The table below gives the formation energy, mean nearest-neighbour distance, effective electron mass and effective hole mass of 12 crystals that contain aluminium, calculated with SCAN+rVV10 in VASP.

| crystal | structure | formation energy (eV/atom) | mean nearest-neighbour distance (Å) | electron mass (mₑ) | hole mass (mₑ) |
|---|---|---|---|---|---|
| AlGaTe5 | I-4 | -0.288 | 2.70 | 0.4 | 0.4 |
| AlGaTlP3 | P3m1 | -0.285 | 2.39 | 0.1 | 0.2 |
| AlGaInP3 | P3m1 | -0.471 | 2.38 | 0.1 | 0.3 |
| Al3AsP2 | P-4m2 | -0.682 | 2.38 | 0.3 | 0.4 |
| Al3CuP2Se2 | P-4m2 | -0.721 | 2.37 | 0.4 | 0.6 |
| AlGeP | P3m1 | -0.428 | 2.37 | 0.3 | 0.2 |
| AlGaBP3 | P3m1 | -0.322 | 2.16 | 0.4 | 0.3 |
| AlGaPN | Pmc2_1 | -0.715 | 2.04 | 0.3 | 0.5 |
| AlGaIn4N6 | P3m1 | -0.395 | 2.03 | 0.1 | 0.2 |
| Al2CO | R-3m | -1.520 | 1.94 | 0.3 | 0.6 |
| Al2CO | I-42d | -1.489 | 1.92 | 0.4 | 1.3 |
| Al2InSi3C3N3 | P31m | -0.748 | 1.86 | 0.4 | 0.7 |

Among these crystals, AlGaTe5 has the largest mean nearest-neighbour distance (2.70 Å) and Al2InSi3C3N3 the smallest (1.86 Å). In most cases, a crystal whose formation energy is higher also has a larger mean nearest-neighbour distance. For AlGaBP3 and Al3AsP2, the relation is reversed. The formation energy of AlGaBP3 is higher (-0.322 eV/atom against -0.682 eV/atom), but its mean nearest-neighbour distance is smaller (2.16 Å against 2.38 Å).